Calculated change in volume per atom, distance to the site's neighbours and density of states near the Fermi level for point defects in crystals that contain sulfur

Each row of the table is one of 12 point defects in crystals that contain sulfur. The columns hold change in volume per atom, distance to the site's neighbours and density of states near the Fermi level, and these were computed in VASP 6.6.1 with PBEsol.

```
crystal    crystal structure                      defect  change in volume (%)  mean distance to neighbours (Å)  DOS within 0.4 eV of the Fermi level (states/eV per atom)
Hg2TeS                   R3m   I-doped, cell of 28 atoms                   1.2                           3.0499                                                      0.099
HfSnTe2S2               Imma  Bi-doped, cell of 24 atoms                  11.9                           2.7855                                                      0.228
Cu3SbS4                I-42m  Cd-doped, cell of 32 atoms                   3.0                           2.5058                                                      0.339
CuS                 P4_2/mmc  Li-doped, cell of 32 atoms                   0.9                           2.4512                                                      0.361
TiWCS                  P-6m2  Br-doped, cell of 32 atoms                   1.8                           2.7542                                                      0.443
Co2CuS4               spinel                      25% Si                   2.2                           2.2786                                                      0.457
Zr4Al2CS               P-3m1   P-doped, cell of 32 atoms                   2.3                           2.4637                                                      0.461
Rh3Pb2S2                R-3m   P-doped, cell of 28 atoms                  -0.3                           2.2849                                                      0.465
Rh3Bi2S2                C2/m                    12.5% Sn                  -0.7                           2.8130                                                      0.496
IrS2                    Pa-3                    12.5% Sb                   5.3                           2.5943                                                      0.589
NiS2                    Pa-3                      25% Sn                  12.7                           2.6896                                                      0.680
TlNi2S2               I4/mmm  Sn-doped, cell of 25 atoms                   3.8                           2.5995                                                      0.802
```

Of all the crystals here, NiS2 with 25% Sn has the largest change in volume per atom, with 12.7 %. The smallest change in volume per atom is found for Rh3Bi2S2 with 12.5% Sn, with -0.7 %. The density of states near the Fermi level does not follow the change in volume per atom in any obvious way. Neither one rises or falls with the other across the table.